Calculated defect formation energy and gap between filled and empty levels of point defects in crystals that contain molybdenum

Calculations with r2SCAN in GPAW were made for 12 point defects in crystals that contain molybdenum, and the defect formation energy and gap between filled and empty levels obtained from them are listed below.

```
crystal    crystal structure                                                    defect  defect formation energy (eV)  gap between filled and empty levels (eV)
MoS2                       –                 Mo-on-S antisite, sheet, cell of 36 atoms                         8.134                                       0.5
W2MoS6                     –                       Mo vacancy, sheet, cell of 35 atoms                         7.003                                       0.4
WMoPb2O8                 I-4                Pb vacancy (site 2 of 2), cell of 23 atoms                         5.691                                       1.0
Na2MoO4               spinel                              Na vacancy, cell of 27 atoms                         5.543                                       0.0
Cd2WMoO8                  P2                 O vacancy (site 1 of 4), cell of 23 atoms                         4.220                                       1.1
MoPO5                   P4/n                 O vacancy (1-fold site), cell of 27 atoms                         4.186                                       0.8
MoSi2                 P6_222                              Mo vacancy, cell of 26 atoms                         3.245                                       0.0
WMo2Si6                 C222                               W vacancy, cell of 35 atoms                         2.707                                       0.0
K2MoO4                spinel                          O interstitial, cell of 29 atoms                         1.157                                       3.5
Mo5Te2Se8                  –  Te-on-Se antisite (site 4 of 8), sheet, cell of 30 atoms                         0.690                                       1.4
W2MoSi6                 C222                        W-on-Mo antisite, cell of 36 atoms                         0.635                                       0.0
WMoO6                   P4mm                          F interstitial, cell of 33 atoms                         0.270                                       0.1
```

Across these crystals, the gap between filled and empty levels did not follow the defect formation energy in any recognisable way. Splitting the table into the 3 crystals that contain silicon and the rest gave mean values of the gap between filled and empty levels of 0.0 eV and 1.0 eV, respectively. The defect energies referred to neutral defects and to atoms exchanged with the pure elements.